The Debye temperature, mean nearest-neighbour distance, Poisson's ratio and elastic constant C33 of 15 crystals of space group I-42m were calculated with PET-MAD-S 1.6 in UPET 0.3.1, and the results are collected in the following table.

| crystal | elastic Debye temperature (K) | mean nearest-neighbour distance (Å) | Poisson's ratio | C33 (GPa) |
|---|---|---|---|---|
| TaCu3S4 | 241.1 | 2.293 | 0.39 | 100 |
| TiCu2HgTe4 | 154.7 | 2.624 | 0.39 | 65 |
| CdAg2SiS4 | 230.2 | 2.296 | 0.37 | 79 |
| Cu2AgAsSe4 | 209.1 | 2.430 | 0.37 | 70 |
| Hg4Te3Se | 128.3 | 2.758 | 0.37 | 48 |
| Li2HgPbTe4 | 125.6 | 2.760 | 0.35 | 30 |
| Mg2GaAgS4 | 294.6 | 2.361 | 0.35 | 72 |
| Cu3AsS4 | 341.1 | 2.272 | 0.32 | 105 |
| LiAlCd2Se4 | 223.8 | 2.484 | 0.31 | 56 |
| MgZn3Se4 | 273.9 | 2.470 | 0.30 | 79 |
| Be2InCuS4 | 414.4 | 2.203 | 0.29 | 127 |
| Be2AlCuS4 | 518.6 | 2.169 | 0.27 | 136 |
| Ga4GeSb2Se | 262.1 | 2.512 | 0.26 | 81 |
| Si7Pb | 405.7 | 2.398 | 0.25 | 119 |
| Si7Sn | 473.7 | 2.387 | 0.25 | 126 |

With 2.760 Å, Li2HgPbTe4 has the largest mean nearest-neighbour distance of all entries, whereas the mean nearest-neighbour distance of Be2AlCuS4, 2.169 Å, is the smallest. A larger mean nearest-neighbour distance is, for most entries, accompanied by a lower elastic constant C33. This does not apply to every pair. Ga4GeSb2Se has a larger mean nearest-neighbour distance than Cu2AgAsSe4 (2.512 Å and 2.430 Å) and nevertheless a higher elastic constant C33 (81 GPa and 70 GPa).